**Computed maximum gap near the Fermi level and defect formation energy for a set of oxygen interstitials**

For each of the 19 oxygen interstitials below, the maximum gap near the Fermi level and defect formation energy were calculated with PBEsol, using the unnamed plane-wave code.

```
crystal     crystal structure                                                                       defect  max. gap near the Fermi level (eV)  defect formation energy (eV)
La2O3                    Ia-3                                             O interstitial, cell of 41 atoms                               3.354                          5.96
CsIO3                     R3m                                             O interstitial, cell of 36 atoms                               1.942                          1.34
FeBO3                    R-3c                                             O interstitial, cell of 41 atoms                               0.592                          2.75
TiO2                     Imma      O interstitial, +3% biaxial strain in the (100) plane, cell of 31 atoms                               2.424                          5.64
Ba2ZrTiO6                Pmm2                                             O interstitial, cell of 41 atoms                               2.410                          1.00
SiGeSn2O8                Cmm2                                             O interstitial, cell of 49 atoms                               1.589                          2.50
Be4CdSe2S3                R3m                                             O interstitial, cell of 41 atoms                               1.774                         -0.34
In2O3                    Ia-3                                             O interstitial, cell of 41 atoms                               0.656                          1.64
LaCl3                  P6_3/m                                             O interstitial, cell of 25 atoms                               3.287                          0.65
SiGe3O8                    C2                                             O interstitial, cell of 25 atoms                               2.829                          1.74
AlGa2InO6                  R3                                             O interstitial, cell of 41 atoms                               2.097                          2.28
BaSrTi2O6                  Cm                                             O interstitial, cell of 31 atoms                               2.006                          1.52
YScSi2O7                   C2                                             O interstitial, cell of 34 atoms                               4.022                          1.59
K3I2Cl                   C2/m  O interstitial, +2.4% biaxial strain in the (11-20) plane, cell of 25 atoms                               2.200                          0.45
MoO3                     Pnna                                             O interstitial, cell of 33 atoms                               1.334                          3.99
HfTiO4                 Pmc2_1                                             O interstitial, cell of 25 atoms                               2.815                          0.57
Ga2InP3                 I-4m2                                             O interstitial, cell of 31 atoms                               1.124                         -1.39
ScTaPb2O6                Amm2                                             O interstitial, cell of 31 atoms                               2.559                          0.73
HfSiC2                 Cmc2_1  O interstitial, +1.5% biaxial strain in the (10-10) plane, cell of 33 atoms                               0.926                         -2.09
```

The largest maximum gap near the Fermi level here belongs to the O interstitial in YScSi2O7 (4.022 eV), and the smallest to the O interstitial in FeBO3 (0.592 eV). Knowing the defect formation energy of a crystal in this set gives little indication of its maximum gap near the Fermi level.

The energies listed are for neutral defects, and the atoms removed or added are exchanged with the pure elements.